Density of states near the Fermi level and work function of films with (010) faces

Below are density of states near the Fermi level and work function of 15 films with (010) faces, calculated with r2SCAN using VASP. All structures had been relaxed with LDA before these runs.

```
crystal        crystal structure    film  DOS within 0.2 eV of the Fermi level (states/eV per atom)  work function (eV)
NiMo2B2(010)                Immm   6.7 Å                                                       0.41               5.103
CoNiSi2(010)              Pmn2_1   5.1 Å                                                       0.85               5.013
MnCoSi(010)                 Pnma   3.5 Å                                                       0.56               4.513
AuSe(010)                   C2/m   7.5 Å                                                       0.30               5.152
Ti3AlCu2(010)               Pmmn  12.5 Å                                                       0.72               3.650
TiTaAl4(010)                Amm2   7.7 Å                                                       0.44               4.394
TiTaW2(010)                 Cmm2   6.8 Å                                                       1.17               4.858
TiO(010)                    C2/m   6.1 Å                                                       0.36               2.721
ZrTiSi4(010)                Pmmn   7.2 Å                                                       0.32               4.445
TiMo(010)                   Cmmm   9.2 Å                                                       0.97               4.780
CdNiPt2(010)                C2/m   6.9 Å                                                       1.19               4.501
TaNb2CN2(010)               Immm   8.8 Å                                                       0.43               3.143
HfTiN2(010)                 C2/m   4.6 Å                                                       0.62               3.344
W3Mo(010)                   Cmmm   6.7 Å                                                       0.77               4.846
NbW(010)                    Cmmm   4.5 Å                                                       1.09               4.615
```

The density of states near the Fermi level ranges from 0.30 states/eV per atom for AuSe(010) to 1.19 states/eV per atom for CdNiPt2(010). The work function says little about the density of states near the Fermi level here.

Split the table: the 3 crystals that contain tungsten average 1.01 states/eV per atom in density of states near the Fermi level, the others 0.60 states/eV per atom. Similar work function does not mean similar density of states near the Fermi level: ZrTiSi4(010) and CdNiPt2(010) have 4.445 eV and 4.501 eV, but 0.32 states/eV per atom and 1.19 states/eV per atom.